Band gap and mean nearest-neighbour distance of films with (11-20) faces

I calculated the band gap and mean nearest-neighbour distance of 7 films with (11-20) faces with PBE in VASP, and the results are in the table below.

\begin{tabular}{lrrrr}
\hline
crystal & crystal structure & film & band gap (eV) & mean nearest-neighbour distance (Å) \\
\hline
Pb2SeS(11-20) & P3m1 & 7.6 Å & 1.656 & 2.767 \\
Pt(11-20) & hcp & 5.5 Å & 0.000 & 2.548 \\
Co2NiSiGe(11-20) & P-6m2 & 3.8 Å & 0.000 & 2.297 \\
In4Sb2AsP(11-20) & – & 8 Å, As at the surface & 0.000 & 2.794 \\
MgSnTeC(11-20) & R3m & 7.8 Å & 0.206 & 2.294 \\
V2Mo3N5(11-20) & – & 7 Å, V at the surface & 0.000 & 2.080 \\
AlAuO2(11-20) & P6\_3/mmc & 7.3 Å & 0.696 & 1.909 \\
\hline
\end{tabular}

Knowing the band gap of one of these crystals doesn't tell you much about its mean nearest-neighbour distance. In4Sb2AsP(11-20) has the largest mean nearest-neighbour distance in the table, 2.794 Å, and AlAuO2(11-20) the smallest, 1.909 Å.